For 8 crystals that contain hafnium, volume per atom, formation energy and density were calculated with PBE, using CP2K. The table gives the results.

| crystal | structure | volume per atom (Å³) | formation energy (eV/atom) | density (g/cm³) |
|---|---|---|---|---|
| HfTaGaCo3 | P-6m2 | 13.681 | -0.3199 | 12.26 |
| Hf2NiPtSi2 | P2_1/m | 15.455 | -1.0143 | 11.94 |
| ZrHf2Sn3N8 | C2/m | 13.730 | -0.6314 | 7.92 |
| HfCd2SiO6 | Cm | 11.425 | -2.0877 | 7.67 |
| ZrHfTi2Ge4 | Pmm2 | 17.930 | -0.4753 | 7.59 |
| HfGeO3 | Amm2 | 13.985 | -2.4593 | 7.10 |
| Ba2HfTiO6 | P4/mmm | 13.968 | -3.2531 | 7.10 |
| Ca2ZrHfS6 | R3 | 23.949 | -1.7667 | 3.76 |

Mostly, the formation energy is higher in crystals whose density is higher. Against the trend, Hf2NiPtSi2 has a higher density than ZrHfTi2Ge4, 11.94 g/cm³ against 7.59 g/cm³, and a formation energy that is lower, -1.0143 eV/atom against -0.4753 eV/atom. HfCd2SiO6 and ZrHfTi2Ge4 have nearly the same density, 7.67 g/cm³ and 7.59 g/cm³. Their formation energy differs clearly: -2.0877 eV/atom against -0.4753 eV/atom.